**Point defects in crystals that contain iron: density of states near the Fermi level and maximum atomic spin moment**

Calculations with PBE, carried out in SIESTA, provide the density of states near the Fermi level and maximum atomic spin moment of the 11 point defects in crystals that contain iron listed in the table below.

```
crystal,crystal structure,defect,DOS within 0.4 eV of the Fermi level (states/eV per atom),max. spin moment of an atom (μB)
TaFe2,P6_3/mmc,"Sn-doped, cell of 36 atoms",1.16,1.63
Fe2CoNi,P4/mmm,12.5% Cu,1.04,2.78
FePd,R-3m,6.25% Mn,0.95,3.80
FeCo2Sn3,Pmma,8.33% Ge,0.88,1.89
Fe,bcc,12.5% Ni,0.85,2.65
Fe8CN,Fm-3m,12.5% Ni,0.85,3.00
Fe2Ni2CuAu,Pm,25% Zn,0.84,2.71
Fe2P,P-62m,"Se-doped, cell of 27 atoms",0.83,2.29
HfFe2,cubic Laves,"Fe vacancy, cell of 23 atoms",0.82,1.96
Zr2FeB2,P4/mbm,12.5% C,0.45,0.62
Ga4FeAgSe8,C2,"Fe interstitial, cell of 29 atoms",0.29,3.42
```

The density of states near the Fermi level ranges from 0.29 states/eV per atom for the Fe interstitial in Ga4FeAgSe8 to 1.16 states/eV per atom for Sn-doped TaFe2. No clear connection between the density of states near the Fermi level and the maximum atomic spin moment can be discerned in these data.